Table of maximum gap near the Fermi level, substitution energy and change in volume per atom for point defects in crystals that contain gallium

Here we collect 9 point defects in crystals that contain gallium. For each, the maximum gap near the Fermi level, substitution energy and change in volume per atom were calculated with PBE+D3(BJ), using the unnamed plane-wave code.

| crystal | crystal structure | defect | max. gap near the Fermi level (eV) | substitution energy (eV) | change in volume (%) |
|---|---|---|---|---|---|
| Ga4TeSe3 | P3m1 | S-doped, cell of 32 atoms | 0.6 | -0.24 | -0.71 |
| Ga4Te3Se | P3m1 | S-doped, cell of 32 atoms | 0.3 | -0.13 | -0.68 |
| GaIn3Te2Se2 | P3m1 | Cl-doped, cell of 32 atoms | 0.2 | 0.14 | 0.61 |
| Ga2In2TeSe3 | Cm | Br-doped, +1% biaxial strain in the (100) plane, cell of 32 atoms | 0.3 | 0.57 | 0.44 |
| Ga3InS4 | P3m1 | Zn-doped, cell of 32 atoms | 1.0 | 0.63 | -2.23 |
| GaS | R-3m | Zn-doped, +2.4% biaxial strain in the (0001) plane, cell of 28 atoms | 0.8 | 0.67 | -1.57 |
| Ga3In3Te4Se2 | Cm | As-doped, cell of 36 atoms | 0.2 | 0.95 | -2.38 |
| Ga3InSe2S2 | P3m1 | Sn-doped, cell of 32 atoms | 0.5 | 1.23 | 0.54 |
| GaIn3Se3S | P3m1 | Sb-doped, −3% biaxial strain in the (0001) plane, cell of 32 atoms | 0.7 | 2.46 | 0.29 |

If we compare the maximum gap near the Fermi level with the substitution energy, no consistent pattern appears for these crystals. For the 4 crystals that contain sulfur, the mean substitution energy comes to 1.25 eV. The remaining crystals average 0.26 eV. Here the defects carry no charge, and any atom added or removed is exchanged with its pure element.